## Results for crystals that contain iridium: formation energy, volume per atom and density

This table gives the formation energy, volume per atom and density of 7 crystals that contain iridium. The values are results of calculations with MS1 in VASP. One column differs in kind. The mean atomic mass follows from the formula and is not a calculated result.

| crystal | structure | formation energy (eV/atom) | volume per atom (Å³) | mean atomic mass (u) | density (g/cm³) |
|---|---|---|---|---|---|
| Al2CuIr | Heusler | -0.65 | 13.249 | 77.43 | 9.7 |
| Al2CoIr | Heusler | -0.87 | 12.464 | 76.28 | 10.2 |
| Al2RhIr | Heusler | -1.12 | 13.257 | 87.27 | 10.9 |
| SrGa2Ir3 | P6/mmm | -0.45 | 17.473 | 133.95 | 12.7 |
| Al2PtIr | Heusler | -0.97 | 13.819 | 110.32 | 13.3 |
| IrMo | Pmma | -0.34 | 14.513 | 144.09 | 16.5 |
| Ir3Ge | I4/mcm | -0.10 | 13.915 | 162.32 | 19.4 |

The formation energy and the mean atomic mass tend to rise together. Where the formation energy is higher, the mean atomic mass is mostly higher too. Not every pair follows this. Al2CuIr has a formation energy of -0.65 eV/atom, and Al2PtIr one of -0.97 eV/atom. The mean atomic mass of Al2CuIr is lower, however, at 77.43 u compared with 110.32 u. The formation energy spans a range from -1.12 eV/atom for Al2RhIr to -0.10 eV/atom for Ir3Ge.